## Density of states near the Fermi level and maximum atomic spin moment: calculated values for crystals that contain copper

This table gives calculated values of the density of states near the Fermi level and maximum atomic spin moment for 10 crystals that contain copper, obtained with PBEsol in FLEUR. All calculations used structures previously relaxed with PBE. No calculation is involved in the mean atomic mass, which follows from the composition given by the formula.

```
crystal   structure  DOS within 0.2 eV of the Fermi level (states/eV per atom)  mean atomic mass (u)  max. spin moment of an atom (μB)
MnCuAs       P4/nmm                                                       0.29                 64.47                               3.3
CoCu       I4_1/amd                                                       0.98                 61.24                               1.7
Fe5Cu3       I4/mmm                                                       0.86                 58.73                               2.6
TiCu      CsCl type                                                       0.87                 55.71                               0.6
RbMnCuN2      P-4m2                                                       0.42                 46.39                               2.8
Al3Co2Cu       C2/m                                                       0.63                 43.73                               0.6
Ni2CuO3       P-3m1                                                       0.47                 38.15                               1.3
MgCu3O4       P-43m                                                       1.13                 34.87                               0.0
MgCuO2         R-3m                                                       1.39                 29.96                               0.0
K2FeCuH6     P4/mmm                                                       0.44                 20.36                               1.8
```

Similar densities of states near the Fermi level do not imply similar maximum atomic spin moments. Fe5Cu3 has a density of states near the Fermi level of 0.86 states/eV per atom and TiCu one of 0.87 states/eV per atom, yet their maximum atomic spin moments are 2.6 μB and 0.6 μB. Sorted by density of states near the Fermi level, the crystals fall roughly into the reverse order by maximum atomic spin moment. A higher density of states near the Fermi level usually comes with a smaller maximum atomic spin moment. CoCu and Al3Co2Cu run against this tendency. Although the density of states near the Fermi level of CoCu is higher, 0.98 states/eV per atom as against 0.63 states/eV per atom, its maximum atomic spin moment (1.7 μB) is larger than that of Al3Co2Cu (0.6 μB). Averaged over the 3 crystals that contain oxygen, the maximum atomic spin moment is 0.4 μB, compared with 1.9 μB for the rest.